## Effective hole mass, lattice parameter b, volume per atom and band gap of crystals of space group Pm that contain sulfur

The table holds calculated effective hole mass, lattice parameter b, volume per atom and band gap for 15 crystals of space group Pm that contain sulfur. The method was LDA, and the program was VASP.

| crystal | hole mass (mₑ) | b (Å) | volume per atom (Å³) | band gap (eV) |
|---|---|---|---|---|
| Cd8Se7S | 0.165 | 4.24 | 26.9 | 0.5 |
| Th2Se3S3 | 0.954 | 4.16 | 26.1 | 1.3 |
| MgZnCd4Se5S | 0.221 | 4.16 | 25.4 | 0.8 |
| Zn8Cd2Te5Se4S | 0.220 | 4.14 | 25.1 | 0.4 |
| MgZnCd4Se3S3 | 0.265 | 4.08 | 24.3 | 1.0 |
| Mg3Cd4HgS8 | 0.421 | 4.06 | 23.3 | 1.2 |
| MgZnCd4SeS5 | 0.339 | 4.02 | 23.3 | 1.3 |
| MgZnCd4S6 | 0.368 | 4.00 | 22.7 | 1.4 |
| Mg3ZnCd4S8 | 0.462 | 4.00 | 22.5 | 1.7 |
| In4SeS3 | 0.272 | 3.96 | 22.9 | 0.5 |
| Mg3Zn2Cd3S8 | 0.478 | 3.95 | 21.8 | 1.8 |
| Zn5Hg3S8 | 0.268 | 3.86 | 20.8 | 0.7 |
| Zn5CdHg2S8 | 0.321 | 3.85 | 20.7 | 0.9 |
| Zn5Cd3S8 | 0.400 | 3.85 | 20.6 | 1.5 |
| Mg3Zn5S8 | 0.473 | 3.82 | 19.8 | 2.3 |

As a rule, the lattice parameter b is larger in the crystals whose volume per atom is larger. The rule is not strict. In4SeS3 has a larger volume per atom than Mg3ZnCd4S8 (22.9 Å³ against 22.5 Å³). Yet its lattice parameter b is smaller: 3.96 Å against 4.00 Å. Of all the crystals, Cd8Se7S has the largest volume per atom. It is 26.9 Å³. At the other end stands Mg3Zn5S8, with 19.8 Å³. 7 crystals in the table contain selenium. Their mean volume per atom is 24.9 Å³. The other crystals have a mean volume per atom of 21.5 Å³.